I ran MACE-MPA-0 calculations in MACE 0.3.16 on 11 crystals that contain copper, and the table below collects their density and volume per atom. Unlike the other columns, the mean atomic mass follows from the formula alone.

```
crystal            density (g/cm³)  mean atomic mass (u)  volume per atom (Å³)
NaCuCl2 (P3m1)               2.635                    39                  24.8
TiCrCuS4 (Imma)              3.892                    42                  17.8
KVCu2Se4 (Ama2)              4.247                    67                  26.0
AlCu (Fd-3m)                 5.490                    45                  13.7
CuI (wurtzite)               5.611                    95                  28.2
AlCu2Mo (F-43m)              7.745                    63                  13.4
Cu3Sb (Fm-3m)                8.534                    78                  15.2
Ni2Cu3 (I4/mmm)              8.872                    62                  11.5
AlNi2Cu4Pt (R-3m)            9.937                    74                  12.4
Cu3Pd5 (I4/mmm)             10.480                    90                  14.3
CuPd2 (I4/mmm)              10.633                    92                  14.4
```

For density, the range runs from 2.635 g/cm³ for NaCuCl2 up to 10.633 g/cm³ for CuPd2. Where the density is higher, the mean atomic mass is usually higher too. AlNi2Cu4Pt and CuI do not fit the tendency. With 9.937 g/cm³ against 5.611 g/cm³, AlNi2Cu4Pt has the higher density, while its mean atomic mass of 74 u is lower than the 95 u of CuI. I find CuI less dense than AlNi2Cu4Pt even though its atoms are heavier. They occupy more room (28.2 Å³ versus 12.4 Å³ per atom), and since density is mass per volume, that is what makes the difference.